The table lists the formation energies of 11 crystals of three elements, calculated with PBEsol in CP2K. No calculation is needed for the mean atomic mass: the formula gives it.

```
crystal   structure  mean atomic mass (u)  formation energy (eV/atom)
HfSiO4         Fmmm                    45                      -2.937
HfSnO4      P-42_1m                    60                      -2.579
Hf4NbN5      I4/mmm                    88                      -1.929
NbBiO4        P-4m2                    61                      -1.920
BaFe2As2     I4/mmm                    80                      -0.467
Mo2Si3Ge       Amm2                    58                      -0.409
Cd3Te2S        P3m1                   104                      -0.405
Ag2IBr         Amm2                   106                      -0.276
AuSbS2         P3m1                    96                       0.102
Cu4AgSn          C2                    80                       0.112
Ir3RuSn4         R3                   144                       0.146
```

The formation energy ranges from -2.937 eV/atom for HfSiO4 to 0.146 eV/atom for Ir3RuSn4. Where the mean atomic mass is higher, the formation energy tends to be higher too. The trend fails for Hf4NbN5 against Mo2Si3Ge. With the higher mean atomic mass (88 u against 58 u), Hf4NbN5 has the lower formation energy (-1.929 eV/atom against -0.409 eV/atom).